# Computed band gaps for crystals that contain oxygen

For 13 crystals that contain oxygen, the table gives the band gaps as obtained from r2SCAN calculations carried out with VASP. Before these calculations, the structures were relaxed with a different method, PBEsol. Unlike the other columns, the mean atomic mass needs no calculation. It is fixed by the formula alone.

| crystal | structure | band gap (eV) | mean atomic mass (u) |
|---|---|---|---|
| BaAl2SnO6 | P4/mmm | 0.00 | 40.60 |
| LaSc2TiO6 | P-3m1 | 0.00 | 37.27 |
| CrIn2O4 | spinel | 0.00 | 49.38 |
| SiCO4 | C222_1 | 7.26 | 17.35 |
| NaLiTaNbO6 | C2 | 4.39 | 39.98 |
| LaYSc2O6 | P-3m1 | 3.73 | 41.37 |
| BaMn2SnO6 | P4/mmm | 0.00 | 46.19 |
| Ca2ZrTiO6 | Fm-3m | 2.99 | 31.52 |
| InFeO3 | cubic perovskite | 0.00 | 43.73 |
| ZrSi2O6 | C222 | 5.59 | 27.04 |
| SiCO4 | P2 | 7.27 | 17.35 |
| SnCO4 | P2 | 2.29 | 32.45 |
| Yb2TiSnO6 | P4/mmm | 2.25 | 60.87 |

Crystals with a larger band gap tend to have a lower mean atomic mass, although the trend is not without exceptions. LaYSc2O6 and LaSc2TiO6 go against this trend. LaYSc2O6 has the larger band gap of the two (3.73 eV against 0.00 eV), yet its mean atomic mass, 41.37 u, is higher than that of LaSc2TiO6, 37.27 u. Another case of this kind is Yb2TiSnO6 compared with BaAl2SnO6. Although the band gap of Yb2TiSnO6 (2.25 eV) is larger than that of BaAl2SnO6 (0.00 eV), the mean atomic mass of Yb2TiSnO6 (60.87 u) is higher than that of BaAl2SnO6 (40.60 u). The mean band gap is 6.71 eV for the 3 crystals that contain silicon and 1.56 eV for all other crystals in the table.